### Substitution energy and change in volume per atom computed for a set of gold-doped crystals

For 14 gold-doped crystals, the substitution energy and change in volume per atom were calculated with PBE in VASP and are given in the table.

| crystal | crystal structure | defect | substitution energy (eV) | change in volume (%) |
|---|---|---|---|---|
| SrPt2 | cubic Laves | Au-doped, cell of 24 atoms | 0.410 | 0.834 |
| MgAg | P4/mmm | Au-doped, +1.5% biaxial strain in the (001) plane, cell of 32 atoms | -0.773 | -0.203 |
| LaRu2Si2 | I4/mmm | Au-doped, cell of 25 atoms | 0.705 | 0.409 |
| SrZn2Sb2 | P-3m1 | Au-doped, cell of 30 atoms | 0.145 | 0.477 |
| NiSi2 | fluorite | Au-doped, cell of 24 atoms | 2.364 | 4.753 |
| TaRu3 | Cu3Au type | Au-doped, cell of 32 atoms | -0.005 | 0.567 |
| Pd | fcc | Au-doped, cell of 27 atoms | -0.168 | 0.642 |
| Ni2Pd | I4/mmm | Au-doped, cell of 27 atoms | 0.233 | 2.170 |
| PdPt | R-3m | Au-doped, cell of 32 atoms | 0.230 | 0.484 |
| ZnF2 | rutile | Au-doped, cell of 24 atoms | 5.107 | 3.944 |
| Co2PdPtSi2 | P-4m2 | Au-doped, cell of 24 atoms | 0.872 | 0.774 |
| PdPt3Si4 | Pm | Au-doped, cell of 32 atoms | 1.612 | 0.924 |
| MgZnO2 | P-4m2 | Au-doped, +2% biaxial strain in the (001) plane, cell of 32 atoms | 6.808 | 1.652 |
| PdPb2 | I4/mcm | Au-doped, cell of 24 atoms | 0.372 | 1.421 |

Most crystals with a higher substitution energy also show a larger change in volume per atom. Compared with Au-doped Pd, Au-doped LaRu2Si2 goes against the tendency. Its substitution energy is higher (0.705 eV against -0.168 eV), but its change in volume per atom is smaller (0.409 % against 0.642 %). Of all entries, Au-doped NiSi2 has the largest change in volume per atom (4.753 %) and Au-doped MgAg the smallest change in volume per atom (-0.203 %).